Calculated degree of spin polarisation near the Fermi level and density of crystals that contain cobalt

Below are 6 crystals that contain cobalt. Their degree of spin polarisation near the Fermi level and density were computed at the r2SCAN level with VASP.

\begin{tabular}{lrr}
\hline
crystal & degree of spin polarisation (\%) & density (g/cm³) \\
\hline
HfCo2 (cubic Laves) & 0.0 & 12.584 \\
InCoAgAu (F-43m) & 28.0 & 11.674 \\
CoAg (R-3m) & 50.0 & 9.637 \\
InCo2 (P6\_3/mmc) & 69.7 & 8.935 \\
MnInCo2 (Heusler) & 57.0 & 8.819 \\
CoSnF6 (Fm-3m) & 100.0 & 3.832 \\
\hline
\end{tabular}

Of all the crystals, CoSnF6 has the highest degree of spin polarisation near the Fermi level, with 100.0 %. At the other end stands HfCo2, with 0.0 %. A tendency appears when we sort by the degree of spin polarisation near the Fermi level. As the degree of spin polarisation near the Fermi level becomes higher, the density mostly becomes lower. An example against the trend is InCo2 compared with MnInCo2. With 69.7 % against 57.0 %, InCo2 has the higher degree of spin polarisation near the Fermi level. Its density, however, is higher: 8.935 g/cm³ against 8.819 g/cm³.